## Results for crystals that contain silicon: formation energy, volume per atom and band gap on the k-point mesh

For 16 crystals that contain silicon, formation energy, volume per atom and band gap on the k-point mesh were calculated with PBE+U in VASP 6.6.1. The table sums up what came out. A gap below 0.1 eV counts as zero.

```
crystal                formation energy (eV/atom)  volume per atom (Å³)  gap on the k-point mesh (eV)
MnAgSi2O6 (C2/c)                            −2.43                  11.7                           0.0
ZnFeSi2O6 (C2/c)                            −2.62                  11.7                           2.8
Li3Fe2Si2O8 (Pc)                            −2.53                  11.9                           1.6
Rb2Ni2Si2O7 (P-31m)                         −2.27                  12.1                           4.3
SrGdSi4N7 (P6_3mc)                          −1.42                  12.3                           2.6
Eu2Si5N8 (Pmn2_1)                           −1.38                  12.4                           2.0
Sr3CoSi2O8 (C2/c)                           −3.10                  13.3                           2.9
CoAg5Si2O8 (C2)                             −1.50                  14.2                           0.0
K3FeSi2O7 (P6_3/mmc)                        −2.56                  14.2                           2.1
EuCu8Si4 (I4/m)                             −0.11                  15.5                           0.0
BaCr2Si2O8 (P-3m1)                          −2.76                  16.3                           2.1
Eu2Cr2MoSi4 (P2_1/c)                        −0.20                  17.4                           0.0
Gd4Pt7Si2 (Pbam)                            −1.08                  18.9                           0.0
Li4Pr2EuSi4 (Immm)                          −0.46                  20.7                           0.0
LiGd2SiGe2 (Pnnm)                           −0.65                  21.0                           0.0
Gd2Er3Si3C (P6_3/mcm)                       −0.59                  22.1                           0.0
```

Sorting by formation energy mostly sorts by band gap on the k-point mesh in reverse: crystals with a higher formation energy generally show a smaller band gap on the k-point mesh. Compare Rb2Ni2Si2O7 with BaCr2Si2O8: Rb2Ni2Si2O7 has the higher formation energy, −2.27 eV/atom against −2.76 eV/atom, and still its band gap on the k-point mesh is larger, 4.3 eV against 2.1 eV. Taking the 8 crystals that contain oxygen as one group, their mean formation energy is −2.47 eV/atom, while the rest of the table averages −0.74 eV/atom.